## Table: volume per atom and density of crystals of space group I4/mcm

This table holds the calculated volume per atom and density of 6 crystals of space group I4/mcm. The calculations were done in the unnamed code at the LDA level. Keep in mind that the mean atomic mass comes from the chemical formula, not from the calculations.

| crystal | volume per atom (Å³) | density (g/cm³) | mean atomic mass (u) |
|---|---|---|---|
| Al3Mo5 | 14.7 | 7.9 | 70.09 |
| Mo5Si3 | 13.8 | 8.5 | 70.50 |
| EuTiO3 | 11.2 | 7.3 | 49.56 |
| Tl5Bi3 | 29.1 | 11.7 | 206.10 |
| Ta2Si | 15.5 | 13.9 | 129.99 |
| Na2Au | 23.1 | 5.8 | 80.98 |

Of all crystals here, EuTiO3 comes out with the smallest volume per atom, 11.2 Å³. At the other end is Tl5Bi3, with 29.1 Å³. In most cases, the crystal with the higher mean atomic mass also has the larger volume per atom. An exception: Mo5Si3 has a mean atomic mass of 70.50 u and Al3Mo5 one of 70.09 u, so the mean atomic mass of Mo5Si3 is higher. Even so, the volume per atom of Mo5Si3 (13.8 Å³) is smaller than that of Al3Mo5 (14.7 Å³).